### Crystals of space group Cc: shear modulus and density

Below are MACE-MPA-0 results for 16 crystals of space group Cc. The calculations were run in MACE and give the shear modulus and density of each crystal.

| crystal | shear modulus (GPa) | density (g/cm³) |
|---|---|---|
| ScAlInN3 | 53.3 | 4.7 |
| SiGeCSO | 32.0 | 3.1 |
| ReMoO5 | 53.5 | 7.1 |
| CuAgAsS3 | 15.1 | 4.5 |
| ScBSO2 | 44.8 | 3.1 |
| GaCuTeSe | 23.4 | 5.6 |
| Ca2MgS3 | 10.4 | 1.9 |
| YNbCd2O6 | 11.8 | 5.4 |
| Ge2PNO | 31.2 | 4.0 |
| ScAl2N3 | 79.0 | 3.4 |
| ThPbI2Br4 | 5.6 | 4.9 |
| ScIn2N3 | 45.0 | 5.6 |
| BaGa2O4 | 32.9 | 4.9 |
| YMg2PO6 | 38.0 | 3.7 |
| Mg2SiGeO6 | 68.0 | 3.7 |
| AlGaInN3 | 86.2 | 5.6 |

Within this set, the shear modulus does not follow the density in any evident way. The density of ReMoO5 is the highest in this set, at 7.1 g/cm³. At the other end, Ca2MgS3 has a density of 1.9 g/cm³. Of the crystals listed, 4 contain sulfur. These have a mean density of 3.1 g/cm³, compared with 4.9 g/cm³ for the remainder. Whether every crystal listed here can be made is not shown by these calculations. Some are known only on paper.